The table below lists the maximum shift of a host atom, defect formation energy and outward shift of the neighbours of 18 point defects in crystals that contain bismuth, all calculated with r2SCAN in VASP.

```
crystal,crystal structure,defect,max. shift of a host atom (Å),defect formation energy (eV),mean outward shift of neighbours (Å)
BiSbSe3,–,"Sb vacancy, sheet, cell of 34 atoms",0.220,2.205,0.0
SrMg2Bi2,P-3m1,"Mg vacancy, cell of 29 atoms",0.095,2.344,0.0
YPdBi,half-Heusler,"Bi vacancy, cell of 23 atoms",0.077,3.796,0.1
BiAs,R3m,"Bi-on-As antisite, cell of 32 atoms",0.172,0.514,0.2
Nb3Bi,Pm-3n,"Bi vacancy, cell of 31 atoms",0.062,4.423,-0.1
Bi2S2O,–,"S vacancy (1-fold site), sheet, cell of 19 atoms",0.944,1.736,-0.9
BiSb7,R3m,"Bi-on-Sb antisite (site 3 of 3), cell of 32 atoms",0.055,0.010,0.0
Cs2AgBiF6,Fm-3m,"Ag-on-Cs antisite, cell of 30 atoms",0.889,4.346,0.0
Sr6BiSbN2,Fm-3m,"Sr vacancy, cell of 29 atoms",0.267,3.588,0.3
TaBiSN2,P-6m2,"S vacancy (6-fold site), cell of 29 atoms",0.113,1.270,0.0
ZrCoBi,half-Heusler,"Bi vacancy, cell of 23 atoms",0.050,5.033,0.0
YPtBi,half-Heusler,"Pt vacancy, cell of 23 atoms",0.083,1.775,-0.1
Ba2BiSbCl2O4,Amm2,"Cl vacancy (4-fold site), cell of 29 atoms",0.089,4.430,0.0
CoBi,NiAs type,"Bi vacancy, cell of 31 atoms",0.098,3.466,0.0
La4BiSb3,Pm-3m,"Bi-on-Sb antisite, cell of 32 atoms",0.024,0.428,0.0
BiSbTe2Se,–,"Se-on-Te antisite (site 1 of 4), sheet, cell of 20 atoms",0.174,-0.131,0.0
Bi13O20,I23,"O vacancy (3-fold site), cell of 32 atoms",0.286,0.627,0.2
Li3BiO4,P2/c,"O vacancy (5-fold site), cell of 31 atoms",0.334,2.433,0.1
```

I could not find a clear connection between the defect formation energy and the maximum shift of a host atom in these results. The Bi vacancy in Nb3Bi and the Ag-on-Cs antisite in Cs2AgBiF6 have almost the same defect formation energy (4.423 eV and 4.346 eV), but their maximum shift of a host atom differs clearly, at 0.062 Å and 0.889 Å.